## Calculated density, effective electron mass and electronic permittivity of crystals that contain titanium

Calculations with r2SCAN in the unnamed code gave the density, effective electron mass and electronic permittivity of 8 crystals that contain titanium, which are listed here.

| crystal | structure | density (g/cm³) | electron mass (mₑ) | electronic relative permittivity |
|---|---|---|---|---|
| TiCoSb | half-Heusler | 7.6 | 2.024 | 18.441 |
| TiPtSn | half-Heusler | 10.1 | 0.611 | 18.254 |
| TiO2 | I4_1/amd | 3.9 | 0.626 | 6.013 |
| SrTiO3 | cubic perovskite | 5.1 | 0.603 | 5.637 |
| TiGeO4 | Cmmm | 5.2 | 0.636 | 5.380 |
| TiGeN2O | Cc | 3.6 | 2.146 | 4.584 |
| CaTiO3 | R-3 | 3.7 | 2.823 | 4.358 |
| Ti2SiGeO8 | C2 | 2.2 | 3.901 | 2.566 |

- Of the crystals listed, Ti2SiGeO8 has the largest effective electron mass (3.901 mₑ) and SrTiO3 the smallest effective electron mass (0.603 mₑ).
- As a rule, though with exceptions, the crystals with a higher density have a smaller effective electron mass.
- TiCoSb and TiO2 run against this tendency: TiCoSb has the higher density (7.6 g/cm³ against 3.9 g/cm³), yet its effective electron mass is larger (2.024 mₑ against 0.626 mₑ).